I ran PBE calculations in the unnamed plane-wave code for 19 crystals of space group C2/m, and the table collects their bulk modulus, band gap and transverse speed of sound.

```
crystal	bulk modulus (GPa)	band gap (eV)	transverse speed of sound (km/s)
HfTa2Mo2C5	297.2	0.0	4.021
NbVW2	236.8	0.0	2.325
YAl5N6	216.1	2.0	5.703
Sc3AlN4	204.9	0.3	5.899
Sc4AlN5	202.9	0.3	5.933
Sc4GaN5	196.7	0.5	5.196
Sc4InN5	189.8	0.8	5.038
NiCu2Pt	183.9	0.0	2.359
AlInO3	141.5	2.3	3.542
ZnGeO3	140.1	1.3	3.010
Ba2LaSbO6	115.0	3.7	2.409
Si5C	109.1	0.0	5.382
Cd2As2O7	90.2	1.7	2.445
V2Cd2O7	82.2	2.5	2.412
Cd2Bi2O7	59.4	0.0	1.634
GaAlSb2	51.2	0.0	2.188
Pb6Te2SeS3	46.0	0.6	1.853
Cs2LaYZn2Te6	16.5	1.5	1.241
SrCa5	16.1	0.0	2.038
```

The highest transverse speed of sound in the table belongs to Sc4AlN5 (5.933 km/s), the lowest to Cs2LaYZn2Te6 (1.241 km/s). I see a general tendency for a higher transverse speed of sound to go with a higher bulk modulus. One exception is Si5C: its transverse speed of sound is higher than that of NbVW2 (5.382 km/s against 2.325 km/s), yet its bulk modulus is lower (109.1 GPa against 236.8 GPa). Averaged over the 5 crystals that contain nitrogen, the transverse speed of sound is 5.554 km/s, against 2.633 km/s for the rest. I expect the PBE band gaps to be on the small side, since PBE usually gives smaller gaps than measurement.